This table gives surface energy and work function for 6 films that contain copper. None of these values are measured. They come from r2SCAN calculations carried out in the unnamed plane-wave code.

```
crystal,crystal structure,film,surface energy (J/m²),work function (eV)
SrCu2Sb2(100),P4/nmm,11.3 Å,0.629,4.0
Al2CuRu(110),P4/mmm,8.6 Å,1.798,4.8
CuAuSn2(11-20),P312,11.0 Å,0.736,4.4
Cu2Sn3(0001),P6_3/mmc,6.3 Å,0.737,4.2
Al6Ni2CuPt(11-20),P3m1,8.2 Å,1.606,4.8
CoCuSn2(10-10),P-3m1,6.9 Å,1.123,4.4
```

Of all the crystals listed, Al2CuRu(110) has the highest surface energy, at 1.798 J/m². The lowest value belongs to SrCu2Sb2(100), at 0.629 J/m². The surface energy and the work function tend to go together in this table: a higher surface energy usually comes with a larger work function. Cu2Sn3(0001) and CuAuSn2(11-20) go against this trend. Cu2Sn3(0001) has the higher surface energy of the two (0.737 J/m² against 0.736 J/m²), yet its work function (4.2 eV) is smaller than that of CuAuSn2(11-20) (4.4 eV). If we separate out the 3 crystals that contain tin, their mean surface energy comes to 0.865 J/m², against 1.344 J/m² for the rest.